**Calculated distance to the site's neighbours, maximum atomic spin moment and change in volume per atom for point defects in crystals that contain phosphorus**

This table holds calculated distance to the site's neighbours, maximum atomic spin moment and change in volume per atom for 6 point defects in crystals that contain phosphorus. The method is r2SCAN, and the program is the unnamed code.

```
crystal,crystal structure,defect,mean distance to neighbours (Å),max. spin moment of an atom (μB),change in volume (%)
InP,rock salt,25% Fe,2.73,3.230,-3.75
Al4AsP3,Amm2,"Sn-doped, cell of 48 atoms",2.61,0.119,1.62
MnPt5P,P4/mmm,"Ag-doped, cell of 28 atoms",2.58,4.304,0.65
LaRu4P12,Im-3,"Mn-doped, cell of 34 atoms",2.38,2.393,0.10
CuPN2,I-42d,"Pd-doped, cell of 64 atoms",2.20,0.580,0.79
YPO4,I4_1/amd,"N-doped, cell of 36 atoms",1.62,0.494,0.67
```

Crystals with a larger maximum atomic spin moment mostly have a smaller change in volume per atom. InP with 25% Fe and Ag-doped MnPt5P are one counterexample. The maximum atomic spin moment of Ag-doped MnPt5P (4.304 μB) is larger than that of InP with 25% Fe (3.230 μB), but the change in volume per atom of Ag-doped MnPt5P (0.65 %) is larger than that of InP with 25% Fe (−3.75 %). The change in volume per atom ranges from −3.75 % for InP with 25% Fe up to 1.62 % for Sn-doped Al4AsP3.